Formation energy and Fermi velocity of crystals of space group R3m that contain phosphorus

The table below collects the formation energy and Fermi velocity for 7 crystals of space group R3m that contain phosphorus, computed with r2SCAN in GPAW. One column doesn't come from the calculations at all. The mean atomic mass follows directly from each formula.

| crystal | mean atomic mass (u) | formation energy (eV/atom) | mean Fermi velocity (×10⁵ m/s) |
|---|---|---|---|
| SrZrPI | 84.2 | -1.26 | 1.56 |
| BaZrPI | 96.6 | -1.28 | 1.61 |
| CaZrPI | 72.3 | -1.27 | 1.65 |
| ZrPbPI | 114.1 | -0.66 | 2.44 |
| MgRuP2 | 46.8 | -0.19 | 3.59 |
| CdRuP2 | 68.9 | -0.01 | 3.75 |
| HgRuP2 | 90.9 | 0.08 | 3.97 |

On the whole, Fermi velocity and formation energy go up together, in the sense that crystals whose Fermi velocity is higher mostly have a higher formation energy. Not every pair fits. With 1.61 ×10⁵ m/s, BaZrPI has a higher Fermi velocity than SrZrPI (1.56 ×10⁵ m/s), and still its formation energy of -1.28 eV/atom is lower than that of SrZrPI, -1.26 eV/atom. Averaging the Fermi velocity over the 4 crystals that contain zirconium gives 1.81 ×10⁵ m/s. Over the others it gives 3.77 ×10⁵ m/s. Swap one element for the next one down its group, keep the rest, and the Fermi velocity neither rises nor falls all the way: CaZrPI 1.65 ×10⁵ m/s, SrZrPI 1.56 ×10⁵ m/s, BaZrPI 1.61 ×10⁵ m/s. Nothing in the table has a Fermi velocity above that of HgRuP2, 3.97 ×10⁵ m/s, or below that of SrZrPI, 1.56 ×10⁵ m/s.